Table of ionisation energy and band gap for films with (11-20) faces

The ionisation energy and band gap listed here for 19 films with (11-20) faces are calculated values (HSE06@PBE, GPAW). Structures were relaxed beforehand with PBEsol.

| crystal | crystal structure | film | ionisation energy (eV) | band gap (eV) |
|---|---|---|---|---|
| K4ZnP2(11-20) | R-3m | 5.6 Å | 2.471 | 1.11 |
| InAlSb2(11-20) | P3m1 | 4.5 Å | 5.485 | 1.99 |
| GaInP2(11-20) | R3m | 8.0 Å | 5.696 | 1.96 |
| NaLiCl2(11-20) | R-3m | 5.6 Å | 7.186 | 5.61 |
| MgZnS2(11-20) | R3m | 3.9 Å | 7.208 | 4.27 |
| CsKBr2(11-20) | P-3m1 | 9.4 Å | 6.607 | 5.15 |
| CdHgS2(11-20) | P3m1 | 4.2 Å | 6.509 | 2.78 |
| Si(11-20) | P6_3/mmc | 9.6 Å, H-capped | 5.117 | 1.95 |
| Cd2SeS(11-20) | R3m | 8.4 Å | 6.432 | 2.36 |
| CsBrF6(11-20) | R-3 | 8.0 Å | 9.227 | 5.24 |
| Al2GaN3(11-20) | P3m1 | 6.2 Å | 6.644 | 3.42 |
| YHSe(11-20) | P-6m2 | 5.7 Å | 4.810 | 2.03 |
| AlGa2N3(11-20) | P3m1 | 9.5 Å | 6.606 | 3.16 |
| Cd2PI(11-20) | R3m | 8.7 Å | 5.769 | 2.15 |
| Li3AgPCl(11-20) | R3m | 7.1 Å | 4.975 | 2.59 |
| GaAlAs2(11-20) | P3m1 | 12.0 Å | 5.565 | 1.76 |
| CdZnS2(11-20) | P3m1 | 5.9 Å | 6.841 | 3.33 |
| AlInP2(11-20) | P3m1 | 6.0 Å | 6.018 | 1.82 |
| Ga2InP3(11-20) | P3m1 | 3.9 Å | 5.962 | 2.54 |

- Crystals with a higher ionisation energy tend to have a larger band gap.
- Not every pair fits. Although the ionisation energy of AlInP2(11-20) is higher than that of Li3AgPCl(11-20) (6.018 eV, 4.975 eV), its band gap, 1.82 eV, is smaller than the 2.59 eV of Li3AgPCl(11-20).
- Likewise, GaAlAs2(11-20) has a higher ionisation energy than YHSe(11-20) (5.565 eV vs. 4.810 eV), while its band gap is smaller (1.76 eV vs. 2.03 eV).
- Mean ionisation energy: 5.149 eV for the 6 crystals that contain phosphorus, 6.480 eV for the remaining ones.
- The ionisation energy is highest for CsBrF6(11-20) (9.227 eV) and lowest for K4ZnP2(11-20) (2.471 eV).
- With almost equal ionisation energies, 6.607 eV for CsKBr2(11-20) and 6.606 eV for AlGa2N3(11-20), the two crystals still differ clearly in band gap: 5.15 eV against 3.16 eV.